Results for bismuth-doped crystals: distance to the site's neighbours and change in volume per atom

For 11 bismuth-doped crystals, the distance to the site's neighbours and change in volume per atom were calculated with PBEsol using the unnamed plane-wave code. The results are tabulated below.

```
crystal     crystal structure                      defect  mean distance to neighbours (Å)  change in volume (%)
GeO2                   P3_121  Bi-doped, cell of 27 atoms                            2.105                  5.23
SiSn6O8                 F-43m  Bi-doped, cell of 30 atoms                            2.167                 -0.92
MgZnGe2O6                  R3  Bi-doped, cell of 40 atoms                            2.232                  5.33
Zr2Ti3N5                 R-3m  Bi-doped, cell of 40 atoms                            2.362                  1.96
BaScCuSe3                Cmcm  Bi-doped, cell of 36 atoms                            2.606                  1.24
Cu2GeS3                  Imm2  Bi-doped, cell of 30 atoms                            2.654                  2.66
CdGeP2                  I-42d  Bi-doped, cell of 40 atoms                            2.661                  2.48
Hg4TeS3                 P-43m  Bi-doped, cell of 32 atoms                            2.761                  0.55
BeCdGe2As4                I-4  Bi-doped, cell of 40 atoms                            2.813                  2.18
SiSn                      R3m  Bi-doped, cell of 30 atoms                            2.839                  2.61
Pb3SeS2                I4/mmm  Bi-doped, cell of 30 atoms                            3.095                  1.09
```

Bi-doped MgZnGe2O6 came out with the largest change in volume per atom (5.33 %), while Bi-doped SiSn6O8 had the smallest change in volume per atom (-0.92 %). The distance to the site's neighbours and the change in volume per atom did not follow each other in any clear way here. The mean change in volume per atom was 3.58 % among the 5 crystals that contain germanium and 1.09 % among the rest.